### The density and volume per atom of crystals that contain hafnium

Using VASP at the PW91 level, we obtain the density and volume per atom for 10 crystals that contain hafnium. The table below summarizes them.

| crystal | density (g/cm³) | volume per atom (Å³) |
|---|---|---|
| BaHf2PbO6 (P4/mmm) | 9.1 | 14.5 |
| ZrHfMo4N6 (P-3m1) | 9.5 | 10.7 |
| HfSi2O6 (C2) | 3.8 | 16.2 |
| Ba2HfTiO6 (P4/mmm) | 7.1 | 14.0 |
| HfO2 (fluorite) | 10.7 | 10.9 |
| ZrHfS4 (P-4m2) | 5.3 | 20.7 |
| ZrHf2SiO8 (Pmmm) | 7.1 | 11.7 |
| HfS2 (fluorite) | 6.7 | 20.1 |
| HfMoCO (P3m1) | 10.9 | 11.5 |
| HfWC2 (R-3m) | 14.1 | 11.4 |

HfWC2 shows the highest density in the table (14.1 g/cm³), while HfSi2O6 shows the lowest (3.8 g/cm³). The table shows a general tendency for the volume per atom to drop as the density grows.

Compare HfMoCO with ZrHfMo4N6. The density of HfMoCO is higher (10.9 g/cm³ against 9.5 g/cm³), while its volume per atom is larger (11.5 Å³ against 10.7 Å³). The larger volume per atom of HfMoCO would by itself make it less dense than ZrHfMo4N6. Its heavier atoms reverse this: they average 75.61 u, while those of ZrHfMo4N6 average 61.46 u.

With PW91, calculated volumes tend to come out slightly too large, and the densities correspondingly slightly too low.